Listed here are 13 crystals of space group R3m together with their elastic constant C13 and longitudinal speed of sound. The calculations used r2SCAN as implemented in the unnamed plane-wave code. Mean atomic masses come straight from the formulas, not from the calculations.

| crystal | C13 (GPa) | mean atomic mass (u) | longitudinal speed of sound (km/s) |
|---|---|---|---|
| Sn4Se3S5 | 18 | 73 | 4.0 |
| Sn4Te3S5 | 19 | 85 | 3.5 |
| Cd2TeSe | 31 | 108 | 3.4 |
| Zn2TeSe | 32 | 84 | 4.1 |
| MnInAsSe | 34 | 81 | 4.1 |
| InBSbP | 34 | 70 | 5.2 |
| KNbO3 | 62 | 36 | 6.4 |
| MgAlInO4 | 120 | 33 | 7.5 |
| TiNbMoC2 | 144 | 52 | 7.7 |
| WMoGe | 150 | 117 | 4.6 |
| NbVCS | 159 | 47 | 6.9 |
| TaVWC2 | 226 | 88 | 6.3 |
| TaMoN | 237 | 97 | 5.4 |

Of all entries, TiNbMoC2 has the highest longitudinal speed of sound (7.7 km/s) and Cd2TeSe the lowest (3.4 km/s). As a rule, the entries with a higher longitudinal speed of sound are also those with a higher elastic constant C13. The trend does not hold for MgAlInO4 and TaMoN. Although the longitudinal speed of sound of MgAlInO4 is higher (7.5 km/s versus 5.4 km/s), its elastic constant C13 is lower (120 GPa versus 237 GPa). For the 3 entries that contain niobium, the mean longitudinal speed of sound comes to 7.0 km/s, while the rest come to 4.8 km/s.